**Volume per atom and density of crystals of three elements**

The table that follows gathers 14 crystals of three elements together with their volume per atom and density. The values are not measured but calculated, with PET-MAD-S 1.6 as implemented in UPET. The mean atomic mass is derived from the formula of each crystal and not from the calculations.

```
crystal                    mean atomic mass (u)  volume per atom (Å³)  density (g/cm³)
Zr3Si3N8 (R3)                             33.57                  11.7              4.8
ZrSiC2 (R3m)                              35.83                  13.4              4.4
BaCaF4 (R-3m)                             42.23                  16.6              4.2
ZrSnO4 (P-4m2)                            45.66                  11.4              6.6
Ga3InN4 (P-4m2)                           47.50                  12.3              6.4
ZrNbSi4 (Amm2)                            49.41                  15.7              5.2
MgHfO3 (cubic perovskite)                 50.16                  13.3              6.3
TiAl2Rh (P-6m2)                           51.19                  15.3              5.6
Sr3Bi2O8 (R-3m)                           62.22                  17.0              6.1
W3S7O2 (Cmmm)                             67.33                  24.3              4.6
Zn2Cu3Pd (P-3m1)                          71.30                  12.7              9.3
Hf2TiN3 (I4/mmm)                          74.48                  11.1             11.2
Na3Au3Sb2 (R-3m)                         112.92                  25.2              7.5
LiPt2Sn (Heusler)                        128.95                  15.6             13.7
```

No crystal in the table exceeds LiPt2Sn in density (13.7 g/cm³), and none falls below BaCaF4 (4.2 g/cm³). A higher density goes, in most cases, with a higher mean atomic mass. A counterexample: ZrSnO4 (density 6.6 g/cm³, mean atomic mass 45.66 u) and W3S7O2 (density 4.6 g/cm³, mean atomic mass 67.33 u). The density of ZrSnO4 is higher, yet its mean atomic mass is lower. Despite its heavier atoms, W3S7O2 is less dense than ZrSnO4. The reason is the volume per atom, 24.3 Å³ for W3S7O2 and 11.4 Å³ for ZrSnO4.